Below you'll find 8 films with (100) faces with their surface energy, ionisation energy, band gap and mean nearest-neighbour distance. These are calculated values. The method was r2SCAN, run in VASP.

| crystal | crystal structure | film | surface energy (J/m²) | ionisation energy (eV) | band gap (eV) | mean nearest-neighbour distance (Å) |
|---|---|---|---|---|---|---|
| CdPb2S3(100) | Immm | 4.0 Å | 0.252 | 5.1 | 2.23 | 2.5690 |
| GaInAs2(100) | Pmn2_1 | 4.1 Å | 0.456 | 5.6 | 2.07 | 2.4466 |
| ZrSO(100) | P4/nmm | 5.4 Å | 1.096 | 5.9 | 1.98 | 2.2788 |
| Cd3Se2S(100) | I-4m2 | 6.5 Å | 0.418 | 5.9 | 1.90 | 2.5583 |
| GaIn3Te2Se2(100) | C2 | 4.1 Å | 0.178 | 5.5 | 1.67 | 2.6621 |
| AlGa2Sb3(100) | Imm2 | 4.3 Å | 0.488 | 5.1 | 1.36 | 2.6083 |
| PbO2(100) | rutile | 12.5 Å | 0.946 | 7.9 | 0.38 | 2.1501 |
| NaNiO2(100) | C2/m | 5.0 Å | 1.250 | 6.4 | 0.32 | 1.9234 |

Crystals with a higher ionisation energy mostly have a smaller mean nearest-neighbour distance. It is a tendency, not a strict rule. GaIn3Te2Se2(100) is one case that doesn't fit. Its ionisation energy of 5.5 eV is higher than the 5.1 eV of CdPb2S3(100). Its mean nearest-neighbour distance of 2.6621 Å is larger than the 2.5690 Å of CdPb2S3(100). The 3 crystals that contain oxygen have a mean ionisation energy of 6.7 eV. The others average 5.4 eV.